Calculated substitution energy and change in volume per atom for indium-doped crystals

Listed below are 14 indium-doped crystals. Their substitution energy and change in volume per atom were calculated in UPET with PET-OMat-S+D3(BJ).

```
crystal     crystal structure                                                                defect  substitution energy (eV)  change in volume (%)
Zn6SeS5                  P3m1                                            In-doped, cell of 36 atoms                       1.2                   1.6
Al2CdS4                spinel                                            In-doped, cell of 28 atoms                       1.4                   2.2
MgZnO2                     P2                                            In-doped, cell of 32 atoms                       1.8                   3.9
ZrSn2Se5S                P3m1                                            In-doped, cell of 36 atoms                       0.4                  -0.4
Mo2SeS3                  C2/m                                            In-doped, cell of 24 atoms                       4.5                   3.1
ZnGeO3                    R-3                                            In-doped, cell of 40 atoms                       0.5                   1.3
ZnTe                 wurtzite  In-doped, +0.8% biaxial strain in the (0001) plane, cell of 36 atoms                       0.6                   0.7
Al5B2As5P2                R3m                                            In-doped, cell of 42 atoms                       0.9                   1.1
Zn2Hg2SeS3               P3m1                                            In-doped, cell of 48 atoms                       0.4                   1.1
MoSeS                    P3m1                                            In-doped, cell of 36 atoms                       4.2                   1.8
GeO2                 P4_12_12                                            In-doped, cell of 24 atoms                       3.2                   4.3
Mg3CdS4                   R3m   In-doped, −1.5% biaxial strain in the (111) plane, cell of 32 atoms                       0.7                  -0.2
Ge2SiN4                    P1                                            In-doped, cell of 28 atoms                       2.6                   3.0
HfSiC2                   P3m1                                            In-doped, cell of 36 atoms                       2.0                   2.4
```

Mostly, a crystal with a higher substitution energy also has a larger change in volume per atom. An exception is In-doped MoSeS: its substitution energy is higher than that of In-doped MgZnO2 (4.2 eV against 1.8 eV), yet its change in volume per atom is smaller (1.8 % against 3.9 %). Averaged over the 5 crystals that contain zinc, substitution energy is 0.9 eV. The remaining crystals average 2.2 eV. The energies given are for neutral defects, where atoms are exchanged with the pure elements.